## Computed longitudinal speed of sound, shear modulus, transverse speed of sound and bulk modulus across crystals of space group Cmmm

Set: 18 crystals of space group Cmmm. Quantities: longitudinal speed of sound, shear modulus, transverse speed of sound and bulk modulus. Source: PBEsol calculations in VASP.

```
crystal    longitudinal speed of sound (km/s)  shear modulus (GPa)  transverse speed of sound (km/s)  bulk modulus (GPa)
K2PtI2Br2                                 2.0                  6.0                              1.16                10.9
Al3Ga                                     5.2                 21.3                              2.36                75.3
Sn4TeSe3                                  3.8                 29.5                              2.16                53.2
AuPd3                                     4.3                 48.8                              1.86               196.6
GePbO4                                    5.5                 52.5                              2.54               175.6
Al3Cu2Ir                                  5.5                 66.6                              2.80               167.9
HgPt3O6                                   5.0                 69.8                              2.38               217.2
Ti2AlGa                                   6.6                 73.9                              3.78               125.8
ZrTi2N                                    6.9                 91.6                              4.02               148.6
FeCo                                      6.3                 97.1                              3.33               219.5
Al3CuRu2                                  6.7                103.1                              3.75               188.2
BaSrHf2O6                                 6.1                103.1                              3.57               166.3
Hf2GeSnO8                                 6.7                106.1                              3.62               216.8
TiPt2                                     4.9                106.2                              2.55               244.4
ScAlIn2N4                                 7.4                117.0                              4.21               202.8
NbMoSi4                                   8.3                160.9                              5.17               200.3
NbW2MoSi8                                 7.4                167.3                              4.59               216.4
TiSi3O8                                  10.9                172.8                              6.38               272.7
```

Of all entries, TiSi3O8 shows the highest bulk modulus, 272.7 GPa. At the other end is K2PtI2Br2, with 10.9 GPa. In most cases, where the bulk modulus is higher, the shear modulus is higher. AuPd3 goes against this. Its bulk modulus is higher than that of ZrTi2N (196.6 GPa against 148.6 GPa). Yet its shear modulus is lower (48.8 GPa against 91.6 GPa). Split the table by whether the crystals contain silicon. The 3 that do have a mean bulk modulus of 229.8 GPa. The others have 160.6 GPa. The bulk modulus hardly separates FeCo (219.5 GPa) from NbW2MoSi8 (216.4 GPa). The shear modulus does, at 97.1 GPa and 167.3 GPa.

Whether each crystal can be made is not known from these calculations. Some are paper structures only.